The table lists the calculated volumes per atom of 8 crystals of space group P4/mmm that contain oxygen, obtained at the PBEsol level with VASP. The mean atomic mass in the table was not a result of the calculations. It followed directly from the chemical formula.

\begin{tabular}{lrr}
\hline
crystal & mean atomic mass (u) & volume per atom (Å³) \\
\hline
LaTiTeO2 & 69 & 18.170 \\
Ba2BiSbO6 & 70 & 15.821 \\
CsLaNb2O7 & 52 & 15.446 \\
W2MoO9 & 51 & 13.745 \\
Nd2HgGeO6 & 66 & 13.151 \\
Cr2MoO9 & 29 & 12.255 \\
Sr3HfMn2O9 & 46 & 11.903 \\
Sr2VGaO6 & 39 & 11.437 \\
\hline
\end{tabular}

Where the volume per atom was larger, the mean atomic mass was usually higher too. Not every pair followed this tendency. LaTiTeO2 had the larger volume per atom (18.170 Å³ against 15.821 Å³ for Ba2BiSbO6), yet its mean atomic mass was lower: 69 u against 70 u. Among these crystals, LaTiTeO2 had the largest volume per atom, at 18.170 Å³, and Sr2VGaO6 the smallest, at 11.437 Å³.